Using SIESTA 5.4.2 with LDA, band gaps were computed for 8 crystals of space group I-4m2 that contain tin, and these values make up the table below. The crystal structures used here had previously been relaxed with PBEsol. Mean atomic masses need no calculation of this kind, since they follow from the formula.

| crystal | band gap (eV) | mean atomic mass (u) |
|---|---|---|
| HfSi2SnO8 | 2.62 | 40.11 |
| Si4Ge2SnC3 | 0.00 | 41.23 |
| Si4SnC5 | 1.07 | 29.11 |
| SnSiO4 | 1.82 | 35.13 |
| Si5Sn | 0.21 | 43.19 |
| Si9Sn | 0.20 | 37.15 |
| SnBi2Se4 | 0.00 | 121.79 |
| SnSb2Te4 | 0.00 | 124.66 |

If the rows are compared pairwise, the one with the higher mean atomic mass usually has the smaller band gap. HfSi2SnO8 runs against this trend. Its mean atomic mass is higher than that of Si4SnC5 (40.11 u against 29.11 u), yet its band gap is larger (2.62 eV against 1.07 eV).